The table lists the mean nearest-neighbour distance, surface energy and density of states near the Fermi level of 12 films that contain niobium, calculated with r2SCAN in VASP 6.6.1.

```json
[
  {"crystal": "NbW2(10-10)", "crystal structure": "CdI2 type", "film": "7.8 Å", "mean nearest-neighbour distance (Å)": 2.6028, "surface energy (J/m²)": 3.6, "DOS within 0.2 eV of the Fermi level (states/eV per atom)": 0.84},
  {"crystal": "HfNbO4(100)", "crystal structure": "P-42_1m", "film": "7.2 Å", "mean nearest-neighbour distance (Å)": 1.9406, "surface energy (J/m²)": 1.2, "DOS within 0.2 eV of the Fermi level (states/eV per atom)": 0.30},
  {"crystal": "Ta2NbSi6(001)", "crystal structure": "C222", "film": "19.7 Å", "mean nearest-neighbour distance (Å)": 2.5760, "surface energy (J/m²)": 2.6, "DOS within 0.2 eV of the Fermi level (states/eV per atom)": 0.53},
  {"crystal": "NbAl6W(010)", "crystal structure": "C2/m", "film": "7.7 Å", "mean nearest-neighbour distance (Å)": 2.6421, "surface energy (J/m²)": 1.9, "DOS within 0.2 eV of the Fermi level (states/eV per atom)": 0.41},
  {"crystal": "NbSi2(0001)", "crystal structure": "P6_222", "film": "4.4 Å", "mean nearest-neighbour distance (Å)": 2.5704, "surface energy (J/m²)": 2.2, "DOS within 0.2 eV of the Fermi level (states/eV per atom)": 0.49},
  {"crystal": "TaNbC(11-20)", "crystal structure": "P3m1", "film": "4.7 Å", "mean nearest-neighbour distance (Å)": 2.0985, "surface energy (J/m²)": 3.4, "DOS within 0.2 eV of the Fermi level (states/eV per atom)": 0.79},
  {"crystal": "Ta2NbC3(001)", "crystal structure": "Cmcm", "film": "8.9 Å", "mean nearest-neighbour distance (Å)": 2.1321, "surface energy (J/m²)": 1.6, "DOS within 0.2 eV of the Fermi level (states/eV per atom)": 0.31},
  {"crystal": "NbIrSi(001)", "crystal structure": "Pnma", "film": "7.3 Å", "mean nearest-neighbour distance (Å)": 2.4747, "surface energy (J/m²)": 2.9, "DOS within 0.2 eV of the Fermi level (states/eV per atom)": 0.69},
  {"crystal": "NbWMo(010)", "crystal structure": "Fmm2", "film": "4.5 Å", "mean nearest-neighbour distance (Å)": 2.6056, "surface energy (J/m²)": 2.9, "DOS within 0.2 eV of the Fermi level (states/eV per atom)": 1.05},
  {"crystal": "Ti2NbWO8(001)", "crystal structure": "Immm", "film": "10.2 Å", "mean nearest-neighbour distance (Å)": 1.9199, "surface energy (J/m²)": 0.9, "DOS within 0.2 eV of the Fermi level (states/eV per atom)": 0.63},
  {"crystal": "Nb2CrCN2(010)", "crystal structure": "Imm2", "film": "8.6 Å", "mean nearest-neighbour distance (Å)": 2.0788, "surface energy (J/m²)": 1.3, "DOS within 0.2 eV of the Fermi level (states/eV per atom)": 0.38},
  {"crystal": "TiNbGe4(110)", "crystal structure": "F222", "film": "6.5 Å", "mean nearest-neighbour distance (Å)": 2.5389, "surface energy (J/m²)": 1.4, "DOS within 0.2 eV of the Fermi level (states/eV per atom)": 0.45}
]
```

The highest and lowest values of the density of states near the Fermi level are those of NbWMo(010) (1.05 states/eV per atom) and HfNbO4(100) (0.30 states/eV per atom). A higher density of states near the Fermi level tends to accompany a higher surface energy, though not in every case. Although Ti2NbWO8(001) has a higher density of states near the Fermi level than NbAl6W(010) (0.63 states/eV per atom and 0.41 states/eV per atom), its surface energy of 0.9 J/m² is lower than the 1.9 J/m² of NbAl6W(010). The 4 crystals that contain tungsten have a mean density of states near the Fermi level of 0.73 states/eV per atom, the others a mean of 0.49 states/eV per atom.